Calculated band gaps of crystals of space group P2_1 that contain oxygen

We begin with a table of 9 crystals of space group P2_1 that contain oxygen and their band gaps. The values come from calculations with GLLB-SC, carried out in GPAW. Before these calculations, the structures had been relaxed with another method, PBEsol. We should keep in mind that the mean atomic mass is taken from the formula. It is not a calculated result.

```
crystal	band gap (eV)	mean atomic mass (u)
AlNO4	9.3	17.5
GeCN2O	5.8	25.7
AlGaO3	6.7	28.9
SiGeN2O	6.1	28.9
SnSiO4	5.1	35.1
YNbO4	4.8	41.0
HfTiO4	4.6	48.4
YTaO4	5.5	55.6
NbInTe2O2	0.9	82.5
```

Crystals with a higher mean atomic mass tend to have a smaller band gap. We should not read too much into this tendency. For YTaO4 the mean atomic mass is 55.6 u and for YNbO4 it is 41.0 u, so YTaO4 has the higher mean atomic mass. Its band gap, however, is larger, at 5.5 eV against 4.8 eV.